# Calculation of distance to the site's neighbours and change in volume per atom for point defects in crystals that contain barium

Listed below are the distance to the site's neighbours and change in volume per atom of 6 point defects in crystals that contain barium. All values were calculated at the RPBE level, with SIESTA used throughout.

```
crystal     crystal structure                                             defect  mean distance to neighbours (Å)  change in volume (%)
Ba2Zr7O16                 R-3                         Ta-doped, cell of 25 atoms                           2.0449                  −1.3
Ba2SrPbO               P4/mmm  16.7% Zr, +3.6% biaxial strain in the (001) plane                           2.0840                  −0.3
BaGa4Cu3               P4/mmm                                           16.7% Co                           2.5073                  −1.8
BaTiGe                 P4/nmm    25% In, −1.6% biaxial strain in the (001) plane                           2.8491                   1.4
BaSnO3       cubic perovskite                                            12.5% K                           3.0800                   0.0
BaCaCd4Sb4               P2/m                                           12.5% Ga                           3.1420                   0.1
```

A tendency is observed for the change in volume per atom to be larger where the distance to the site's neighbours is larger. BaGa4Cu3 with 16.7% Co goes against this: its distance to the site's neighbours is larger than that of Ta-doped Ba2Zr7O16 (2.5073 Å against 2.0449 Å), yet its change in volume per atom is smaller (−1.8 % against −1.3 %). Of all entries, BaTiGe with 25% In has the largest change in volume per atom and BaGa4Cu3 with 16.7% Co the smallest, with 1.4 % and −1.8 % respectively.